This table holds the surface energy, ionisation energy and electron affinity that I calculated for 14 films that contain nitrogen. The calculations were done with r2SCAN in VASP 6.6.1.

| crystal | crystal structure | film | surface energy (J/m²) | ionisation energy (eV) | electron affinity (eV) |
|---|---|---|---|---|---|
| Al2InPN2(11-20) | P3m1 | 5.2 Å | 1.11 | 5.24 | 4.427 |
| ScAlN2(010) | Cm | 15.2 Å | 1.80 | 4.57 | 1.633 |
| Sc4InN5(010) | Immm | 6.8 Å | 1.26 | 3.92 | 2.820 |
| AlN(10-10) | wurtzite | 10.8 Å | 2.44 | 5.82 | 2.643 |
| CaLiN(010) | Pnma | 3.6 Å | 0.90 | 2.41 | 2.008 |
| AcN(10-10) | wurtzite | 7.3 Å | 0.77 | 1.99 | 1.585 |
| Sc4AlGaN6(010) | C2/m | 13.8 Å | 2.82 | 3.43 | 2.454 |
| AlGa3P2N2(010) | Cm | 3.5 Å | 0.69 | 6.00 | 3.163 |
| TaNO(100) | P2_1/c | 14.7 Å | 1.53 | 7.06 | 5.079 |
| Al3InN4(010) | Cm | 6.4 Å | 1.99 | 5.71 | 3.565 |
| SrZn2N2(11-20) | P-3m1 | 7.1 Å | 1.19 | 3.44 | 2.809 |
| YGaIn2N4(010) | Cm | 7.1 Å | 1.26 | 4.61 | 3.393 |
| Sc3AlN4(11-20) | R-3m | 7.8 Å | 2.92 | 3.45 | 2.881 |
| ZnMoN2(11-20) | P6_3/mmc | 5.8 Å | 2.65 | 4.03 | 3.799 |

Of all the crystals, TaNO(100) has the highest ionisation energy, at 7.06 eV, and AcN(10-10) has the lowest, at 1.99 eV. As a rule, the electron affinity is larger where the ionisation energy is higher, though not in every case. An exception is AlN(10-10): its ionisation energy (5.82 eV) is higher than that of ZnMoN2(11-20) (4.03 eV), yet its electron affinity (2.643 eV) is smaller than that of ZnMoN2(11-20) (3.799 eV). Likewise, ScAlN2(010) does not follow the tendency when compared with SrZn2N2(11-20). With 4.57 eV it has the higher ionisation energy (against 3.44 eV for SrZn2N2(11-20)), while its electron affinity is smaller than that of SrZn2N2(11-20), at 1.633 eV versus 2.809 eV.